**A comparison of oxygen vacancies in crystals that contain oxygen by gap between filled and empty levels and defect formation energy**

The table below lists the gap between filled and empty levels and defect formation energy of 15 oxygen vacancies in crystals that contain oxygen, all of which I calculated with PBEsol in ABINIT.

| crystal | crystal structure | defect | gap between filled and empty levels (eV) | defect formation energy (eV) |
|---|---|---|---|---|
| LiAlO2 | R-3m | O vacancy, cell of 27 atoms | 4.12 | 6.89 |
| LiTaO3 | R3c | O vacancy, cell of 39 atoms | 0.49 | 6.60 |
| Al2O3 | C2/m | O vacancy (site 2 of 3), cell of 29 atoms | 3.58 | 6.29 |
| SiO2 | P3_221 | O vacancy, cell of 26 atoms | 5.60 | 5.39 |
| YNbO4 | P2_1 | O vacancy (site 1 of 4), cell of 23 atoms | 0.15 | 5.34 |
| NaGaO2 | R-3m | O vacancy, cell of 27 atoms | 2.06 | 5.30 |
| TaNbO5 | Amm2 | O vacancy (next to 2 Ta), +1% biaxial strain in the (001) plane, cell of 27 atoms | 0.00 | 5.27 |
| HfTiPb2O6 | P4mm | O vacancy (next to 2 Hf), cell of 29 atoms | 0.84 | 5.19 |
| BaZr2PbO6 | Pmm2 | O vacancy (2-fold site), cell of 29 atoms | 0.80 | 5.05 |
| SiGe2SnO8 | Immm | O vacancy (next to 1 Ge, 1 Si and 1 Sn), cell of 35 atoms | 1.77 | 4.42 |
| AlGa3O6 | Cm | O vacancy (site 2 of 6), cell of 29 atoms | 2.79 | 4.20 |
| Pb3O4 | P4_2/mbc | O vacancy (site 1 of 2), cell of 27 atoms | 1.19 | 2.15 |
| BeO | wurtzite | O vacancy, cell of 35 atoms | 4.64 | 1.86 |
| ZrO2 | P2_1/c | O vacancy (3-fold site), cell of 23 atoms | 0.52 | 0.97 |
| Rb2KTaO8 | I-42m | O vacancy (site 2 of 2), cell of 23 atoms | 3.09 | −0.01 |

Comparing the gap between filled and empty levels with the defect formation energy, I did not see a consistent pattern in these crystals. At the top of the range for gap between filled and empty levels is the O vacancy in SiO2 with 5.60 eV, and at the bottom is the O vacancy in TaNbO5 with 0.00 eV. Here the defects carry no charge, and their energies assume that atoms are exchanged with the pure elements.